## Computed mean nearest-neighbour distance, formation energy and density of selected crystals of space group R-3c

For 8 crystals of space group R-3c, the mean nearest-neighbour distance, formation energy and density were calculated with SevenNet-l3i5 using SevenNet, and the results are collected in the table below. The mean atomic mass is not a result of the calculations. It follows directly from the chemical formula.

| crystal | mean nearest-neighbour distance (Å) | mean atomic mass (u) | formation energy (eV/atom) | density (g/cm³) |
|---|---|---|---|---|
| YAlSe3 | 2.6056 | 70.56 | -1.156 | 5.016 |
| ScInSe3 | 2.6031 | 79.34 | -1.002 | 4.952 |
| Ba4ZrO6 | 2.3993 | 66.96 | -2.796 | 5.813 |
| Sr4ZrO6 | 2.3000 | 48.88 | -2.898 | 4.985 |
| Ca4ZrO6 | 2.2033 | 31.59 | -2.972 | 3.691 |
| Ca4PtO6 | 2.1840 | 41.04 | -2.328 | 5.154 |
| TaAgO3 | 2.1019 | 67.36 | -1.991 | 8.948 |
| GaBiO3 | 2.0759 | 65.34 | -1.451 | 9.030 |

If the crystals are compared in pairs, the one with the higher mean atomic mass usually also has the higher formation energy. The trend does not hold everywhere. Compare Ba4ZrO6 and Ca4PtO6, with a mean atomic mass of 66.96 u and 41.04 u respectively. Although Ba4ZrO6 has the higher mean atomic mass, its formation energy of -2.796 eV/atom is lower than the -2.328 eV/atom found for Ca4PtO6. Of the crystals in the table, 3 contain zirconium. Their mean formation energy is -2.889 eV/atom, whereas that of the rest is -1.586 eV/atom.